Arsenic-doped crystals: distance to the site's neighbours, change in volume per atom and substitution energy

Using MACE-MPA-0 in MACE, the distance to the site's neighbours, change in volume per atom and substitution energy were calculated for 12 arsenic-doped crystals, and these values make up the table below.

```
crystal	crystal structure	defect	mean distance to neighbours (Å)	change in volume (%)	substitution energy (eV)
SiC	P6_3mc	As-doped, cell of 32 atoms	1.95	0.7	2.8
TaC	rock salt	As-doped, cell of 54 atoms	2.21	0.1	5.3
TaSiC2	P6_3mc	As-doped, cell of 32 atoms	2.35	3.6	0.3
ZnS	R3m	As-doped, −1% biaxial strain in the (111) plane, cell of 32 atoms	2.37	0.6	2.1
CoNiSi2	Pmc2_1	As-doped, cell of 32 atoms	2.44	0.9	0.6
Si7Ge	Amm2	As-doped, cell of 32 atoms	2.45	-0.3	0.1
MnAlCoSi	F-43m	As-doped, cell of 32 atoms	2.46	1.0	1.4
SiGe	Cm	As-doped, cell of 36 atoms	2.48	0.0	0.0
Si3Ge2	R3m	As-doped, cell of 40 atoms	2.50	0.2	0.1
MgTe	Cmc2_1	As-doped, +1.5% biaxial strain in the (10-10) plane, cell of 32 atoms	2.56	-0.1	0.9
V3Ge	Pm-3n	As-doped, cell of 32 atoms	2.63	-0.1	-0.2
ZrTiSi4	Amm2	As-doped, cell of 30 atoms	2.79	0.6	0.1
```

In most cases, the crystals with a higher substitution energy are the ones whose distance to the site's neighbours is smaller, so the two properties tend to change in opposite directions. An example that breaks the trend is As-doped MgTe, whose substitution energy of 0.9 eV is higher than the 0.1 eV of As-doped Si7Ge, but whose distance to the site's neighbours of 2.56 Å is larger than the 2.45 Å of As-doped Si7Ge. The two ends of the range of substitution energy are As-doped TaC, with the highest substitution energy of 5.3 eV, and As-doped V3Ge, with the lowest substitution energy of -0.2 eV.